The calculations covered 9 films with (001) faces that contain oxygen. They were done in MACE with MACE-MPA-0. The table records the mean nearest-neighbour distance and surface energy for each.

```json
[
  {"crystal": "CdO(001)", "crystal structure": "rock salt", "film": "7.1 Å", "mean nearest-neighbour distance (Å)": 2.3773, "surface energy (J/m²)": 0.53},
  {"crystal": "Sr2VO4(001)", "crystal structure": "I4/mmm", "film": "12.8 Å", "mean nearest-neighbour distance (Å)": 2.1236, "surface energy (J/m²)": 0.57},
  {"crystal": "ZrO2(001)", "crystal structure": "I4_1/amd", "film": "10.8 Å", "mean nearest-neighbour distance (Å)": 2.1085, "surface energy (J/m²)": 1.08},
  {"crystal": "NbGaO4(001)", "crystal structure": "P2/c", "film": "4.9 Å", "mean nearest-neighbour distance (Å)": 1.8857, "surface energy (J/m²)": 0.86},
  {"crystal": "TiRuO4(001)", "crystal structure": "P2_1/c", "film": "4.9 Å", "mean nearest-neighbour distance (Å)": 1.8661, "surface energy (J/m²)": 0.98},
  {"crystal": "AlGaO3(001)", "crystal structure": "C2/m", "film": "22.2 Å", "mean nearest-neighbour distance (Å)": 1.8126, "surface energy (J/m²)": 1.05},
  {"crystal": "ZrSiO4(001)", "crystal structure": "I4_1/a", "film": "5.2 Å", "mean nearest-neighbour distance (Å)": 1.7471, "surface energy (J/m²)": 0.82},
  {"crystal": "GeO2(001)", "crystal structure": "P4_12_12", "film": "7.3 Å", "mean nearest-neighbour distance (Å)": 1.7277, "surface energy (J/m²)": 1.35},
  {"crystal": "SiO2(001)", "crystal structure": "P4_12_12", "film": "12.4 Å", "mean nearest-neighbour distance (Å)": 1.6050, "surface energy (J/m²)": 1.89}
]
```

The surface energy ranged from 0.53 J/m² for CdO(001) to 1.89 J/m² for SiO2(001). A higher surface energy generally went with a smaller mean nearest-neighbour distance. This was a tendency, not a strict rule. An exception appeared with ZrO2(001). Its surface energy of 1.08 J/m² exceeded the 0.82 J/m² of ZrSiO4(001). Its mean nearest-neighbour distance of 2.1085 Å was nonetheless larger than that of ZrSiO4(001), which was 1.7471 Å.